Gap between filled and empty levels and maximum shift of a host atom across point defects in crystals that contain platinum

For 11 point defects in crystals that contain platinum, gap between filled and empty levels and maximum shift of a host atom were calculated with PBE using the unnamed plane-wave code. The results are tabulated below.

```
crystal      crystal structure                                                            defect  gap between filled and empty levels (eV)  max. shift of a host atom (Å)
Na2PtC2                  P-3m1                                 Cu interstitial, cell of 31 atoms                                     0.000                          0.670
Cs4PtIrF12               P-3m1                                  H interstitial, cell of 37 atoms                                     0.000                          0.668
Cs2PtCl6                 Fm-3m                                 Li interstitial, cell of 37 atoms                                     0.000                          0.487
GdPtBi            half-Heusler                                  O interstitial, cell of 25 atoms                                     0.000                          0.525
TiPtSi                    Pnma                               Pt-on-Ti antisite, cell of 24 atoms                                     0.000                          0.064
YPtSb             half-Heusler                                      Pt vacancy, cell of 47 atoms                                     0.179                          0.172
Pt4Se7S                      –                 Pt vacancy (site 3 of 3), sheet, cell of 23 atoms                                     0.190                          0.680
TiPtSn            half-Heusler                                  O interstitial, cell of 25 atoms                                     0.210                          0.234
Ba4Ti2PtO10               Cmce                                 Li interstitial, cell of 35 atoms                                     0.525                          0.551
HfPtSi            half-Heusler                                      Pt vacancy, cell of 23 atoms                                     0.623                          0.281
PtSn2Se3S3                   –  S-on-Sn antisite (next to 3 S and 3 Se), sheet, cell of 27 atoms                                     1.037                          0.180
```

There is no evident relation between the gap between filled and empty levels and the maximum shift of a host atom among the crystals listed.